# Poisson's ratio, longitudinal speed of sound and lattice parameter a of crystals of space group Pm-3m that contain bromine

The following table gives calculated values for the Poisson's ratio, longitudinal speed of sound and lattice parameter a of 6 crystals of space group Pm-3m that contain bromine. All values come from r2SCAN calculations performed in GPAW.

| crystal | Poisson's ratio | longitudinal speed of sound (km/s) | a (Å) |
|---|---|---|---|
| Na3LiBr4 | 0.243 | 3.6 | 5.86 |
| NaLi3Br4 | 0.232 | 3.8 | 5.64 |
| Sr3AsBr3 | 0.237 | 3.9 | 6.26 |
| Li4Br3Cl | 0.226 | 4.2 | 5.41 |
| Ca3AsBr3 | 0.227 | 4.6 | 5.93 |
| Li4BrCl3 | 0.223 | 5.1 | 5.22 |

A higher Poisson's ratio is usually accompanied by a larger lattice parameter a in this table. An exception is Na3LiBr4 compared with Sr3AsBr3. Its Poisson's ratio is higher: 0.243 versus 0.237. Its lattice parameter a is smaller: 5.86 Å versus 6.26 Å. Of all the entries, Sr3AsBr3 shows the largest lattice parameter a (6.26 Å) and Li4BrCl3 the smallest (5.22 Å).